Films that contain selenium: electron affinity, ionisation energy and minimum direct gap

Listed here are 9 films that contain selenium with their electron affinity, ionisation energy and minimum direct gap, all calculated with PW91 using SIESTA. The geometries were taken from an earlier relaxation with PBEsol.

| crystal | crystal structure | film | electron affinity (eV) | ionisation energy (eV) | minimum direct gap (eV) |
|---|---|---|---|---|---|
| MgSe(11-20) | wurtzite | 4.2 Å | 3.0 | 6.326 | 3.513 |
| CsRbSe(100) | P4/nmm | 11.5 Å | 0.8 | 2.698 | 1.889 |
| Pb3Se2C3O7(010) | – | 8 Å, Se at the surface | 3.3 | 4.960 | 1.727 |
| Pb5TeSeS3(11-20) | R3m | 4.3 Å | 3.1 | 4.684 | 1.654 |
| HgCdSe2(11-20) | P3m1 | 8.7 Å | 4.2 | 5.580 | 1.373 |
| AlInSe3(11-20) | R3c | 13.3 Å | 5.0 | 5.892 | 0.884 |
| Pb5Se4S(110) | I4/mmm | 9.1 Å | 3.6 | 4.361 | 0.768 |
| PtTeSe(11-20) | P3m1 | 3.9 Å | 4.1 | 4.280 | 0.739 |
| Ca2Ge2Te3Se3(010) | Cm | 7.2 Å | 4.3 | 4.836 | 0.544 |

There is a general tendency for a larger minimum direct gap to be accompanied by a smaller electron affinity. One departure from the tendency involves HgCdSe2(11-20) and Pb5Se4S(110). Although HgCdSe2(11-20) has the larger minimum direct gap of the two, at 1.373 eV against 0.768 eV, its electron affinity of 4.2 eV is larger than the 3.6 eV of Pb5Se4S(110). Of the crystals listed, MgSe(11-20) has the largest minimum direct gap (3.513 eV) and Ca2Ge2Te3Se3(010) the smallest minimum direct gap (0.544 eV).